For 10 selenium-doped crystals, the gap between filled and empty levels and substitution energy come from calculations with PBE+D3(BJ) in Quantum ESPRESSO. The table collects them.

\begin{tabular}{lrrrr}
\hline
crystal & crystal structure & defect & gap between filled and empty levels (eV) & substitution energy (eV) \\
\hline
Bi2Sb4Te9 & P-1 & Se-doped, cell of 30 atoms & 0.05 & -0.195 \\
BiSb3Te5S & R3m & Se-doped, cell of 40 atoms & 0.27 & -0.175 \\
HgS & P3\_221 & Se-doped, cell of 24 atoms & 1.15 & 0.164 \\
BiSbTe2S & R3m & Se-doped, cell of 35 atoms & 0.18 & 0.193 \\
BiSI & Pnma & Se-doped, cell of 24 atoms & 1.62 & 0.227 \\
SnS2 & P6\_3mc & Se-doped, cell of 24 atoms & 0.98 & 0.309 \\
CuBiSCl2 & Cmcm & Se-doped, cell of 30 atoms & 0.67 & 0.331 \\
SiPCl & Cc & Se-doped, cell of 30 atoms & 0.00 & 0.880 \\
SbSI & Pnma & Se-doped, cell of 24 atoms & 0.00 & 1.713 \\
SbOF & Pnma & Se-doped, cell of 24 atoms & 0.30 & 4.613 \\
\hline
\end{tabular}

Se-doped SbOF has the highest substitution energy in the table, 4.613 eV. Se-doped Bi2Sb4Te9 has the lowest, −0.195 eV. Here the substitution energy and the gap between filled and empty levels seem unrelated. Neither tracks the other in a clear way.